The band gap and net spin moment per atom in this table rest on calculations with PBE in FLEUR and cover 6 crystals of space group P6_3/mmc. The formula of each crystal fixes its mean atomic mass, so this column is not a calculated result.

```
crystal  band gap (eV)  mean atomic mass (u)  net moment per atom (μB)
Co2Pd             0.00                 74.76                     1.354
CaMnN2            0.00                 30.76                     0.738
PrAuSn            0.00                152.20                     0.735
BaMnO3            0.33                 48.05                     0.600
SrMnO3            0.23                 38.11                     0.600
CsMnI3            1.86                113.71                     0.000
```

In most pairs of crystals, the one with the larger band gap has the smaller net spin moment per atom.